# Notes on minimum direct gap and electron affinity in films that contain copper

Table of minimum direct gap and electron affinity, calculated with PBE in VASP 6.6.1, covering 14 films that contain copper. All crystal structures had first been relaxed with PBEsol.

| crystal | crystal structure | film | minimum direct gap (eV) | electron affinity (eV) |
|---|---|---|---|---|
| LaCuO2(11-20) | R-3m | 5.7 Å | 1.8 | 1.51 |
| BaCu2S2(100) | I4/mmm | 3.9 Å | 0.3 | 1.89 |
| LiCuBrCl(11-20) | P3m1 | 3.9 Å | 2.5 | 2.57 |
| GaCuSeS(010) | Cc | 3.8 Å | 2.1 | 3.63 |
| InCu3O2(0001) | R-3m | 13.0 Å | 0.3 | 3.93 |
| CuAgS(100) | Cmcm | 7.8 Å | 1.6 | 3.98 |
| Cu2O(111) | Pn-3m | 7.3 Å | 0.6 | 4.23 |
| InCuSe2(11-20) | P3m1 | 8.1 Å | 0.7 | 4.35 |
| InCuSeS(11-20) | P3m1 | 6.0 Å | 0.8 | 4.47 |
| CuAgSnSe3(010) | Cm | 4.1 Å | 0.6 | 4.47 |
| CuBS2(110) | I-42d | 5.3 Å | 1.1 | 4.48 |
| GaCuSe2(110) | I-42d | 5.9 Å | 0.9 | 4.67 |
| Cu4SeO(110) | P-43m | 13.2 Å | 0.5 | 4.68 |
| ScCuSe2(110) | I-42d | 8.0 Å | 1.0 | 4.92 |

The minimum direct gap does not follow the electron affinity in any obvious way across these crystals. Matching electron affinity does not mean matching minimum direct gap here. InCu3O2(0001) (3.93 eV) has a minimum direct gap of 0.3 eV, CuAgS(100) (3.98 eV) one of 1.6 eV.